# Calculated ionisation energy and minimum direct gap of films that contain silicon

The 11 films that contain silicon in the table below were calculated with PBEsol in ABINIT, and for each we give the ionisation energy and minimum direct gap.

```
crystal        crystal structure                    film  ionisation energy (eV)  minimum direct gap (eV)
SiO2(0001)                P3_221                   5.4 Å                   8.274                      3.6
SiGeO4(001)                 P2_1                   7.0 Å                   8.089                      3.0
Si2SeO3(0001)                  –  7 Å, Se at the surface                   6.462                      2.3
Y2Si2O7(010)              P2_1/c                   5.4 Å                   6.303                      3.8
Si3N4(0001)               P6_3/m                   5.8 Å                   6.227                      2.3
Ge2SiN4(010)              P2_1/m                   4.6 Å                   6.056                      0.6
LiSi2N3(110)              Cmc2_1                   4.6 Å                   5.295                      3.5
TiSiN2O(010)                  Cc                  11.6 Å                   5.209                      1.9
Si5Sn(010)                  Imm2         5.9 Å, H-capped                   4.345                      1.0
TiSiC2(11-20)                R3m                   9.5 Å                   4.293                      1.0
ZrSiC2(11-20)                R3m                   8.2 Å                   3.752                      0.8
```

Crystals with a higher ionisation energy mostly show a larger minimum direct gap too, although not every pair need follow this. Compare Si2SeO3(0001) and LiSi2N3(110). Si2SeO3(0001) has the higher ionisation energy, 6.462 eV against 5.295 eV, yet the minimum direct gap of Si2SeO3(0001), at 2.3 eV, is smaller than the 3.5 eV of LiSi2N3(110). The ionisation energy ranges from 3.752 eV for ZrSiC2(11-20) to 8.274 eV for SiO2(0001). Averaged over the 5 crystals that contain oxygen, the ionisation energy is 6.867 eV. For the remaining crystals it is 4.995 eV. For Y2Si2O7(010) and Si3N4(0001) the ionisation energy is nearly the same, 6.303 eV and 6.227 eV, whereas the minimum direct gap differs clearly: 3.8 eV for Y2Si2O7(010) and 2.3 eV for Si3N4(0001).